Each row is one of 9 films that contain lanthanum. The columns hold the ionisation energy, surface energy, electron affinity and minimum direct gap. We calculated them in Quantum ESPRESSO 7.5 with PBE.

| crystal | crystal structure | film | ionisation energy (eV) | surface energy (J/m²) | electron affinity (eV) | minimum direct gap (eV) |
|---|---|---|---|---|---|---|
| LaSbSe2O(100) | P4/nmm | 8.1 Å | 5.0 | 0.35 | 4.17 | 0.85 |
| LaBiS3(11-20) | P3m1 | 4.6 Å | 5.5 | 0.29 | 3.93 | 1.56 |
| La4Se3N2(100) | Pnnm | 7.2 Å | 5.0 | 0.59 | 3.64 | 1.48 |
| LaCl3(0001) | P6_3/m | 6.6 Å | 6.9 | 0.34 | 3.58 | 3.38 |
| La2AgIrSb2(11-20) | R3m | 7.1 Å | 3.6 | 0.75 | 3.23 | 0.52 |
| LaSO(110) | Cmce | 10.9 Å | 3.7 | 0.82 | 1.90 | 1.93 |
| LaH3(110) | Fm-3m | 7.9 Å | 3.0 | 0.68 | 1.88 | 1.08 |
| RbLaO2(11-20) | R-3m | 5.6 Å | 2.8 | 0.83 | 1.40 | 1.41 |
| La2SO6(001) | C2/c | 16.1 Å | 4.9 | 0.69 | 1.13 | 3.97 |

The surface energy and the ionisation energy mostly move in opposite directions here. Where the surface energy is higher, the ionisation energy is usually lower. Take LaSO(110) and LaH3(110). The surface energy of LaSO(110) is higher, 0.82 J/m² against 0.68 J/m². But its ionisation energy is higher, 3.7 eV against 3.0 eV.